Maximum atomic spin moments of crystals of space group R-3m

Calculations with WC in GPAW 26.7.0 give the maximum atomic spin moments for the 9 crystals of space group R-3m in the table below. Before these calculations, the structures were relaxed with a different method, PBE. We include the mean atomic mass for reference. It comes from the chemical formula, not from the calculations.

```
crystal     max. spin moment of an atom (μB)  mean atomic mass (u)
NaTiS2                                   0.4                  33.7
Mn3SnN                                   2.4                  59.5
CoRh                                     1.8                  80.9
LaCeH6                                   0.9                  35.6
Fe3Co3S8                                 1.3                  42.9
FeNi                                     2.5                  57.3
Sc3GaCu2O8                               0.5                  32.8
MoSn3S8                                  1.0                  59.0
KTiS2                                    0.6                  37.8
```

The maximum atomic spin moment ranges from 0.4 μB for NaTiS2 up to 2.5 μB for FeNi. In most of the table, the maximum atomic spin moment grows with the mean atomic mass, so that a higher mean atomic mass tends to come with a larger maximum atomic spin moment. One exception: CoRh has a higher mean atomic mass than FeNi (80.9 u against 57.3 u), while its maximum atomic spin moment is smaller (1.8 μB against 2.5 μB). The mean atomic mass hardly differs between Mn3SnN (59.5 u) and MoSn3S8 (59.0 u). Their maximum atomic spin moments, however, are quite different, 2.4 μB against 1.0 μB. Of the crystals in the table, 4 contain sulfur. Their mean maximum atomic spin moment is 0.8 μB, while that of the others is 1.6 μB.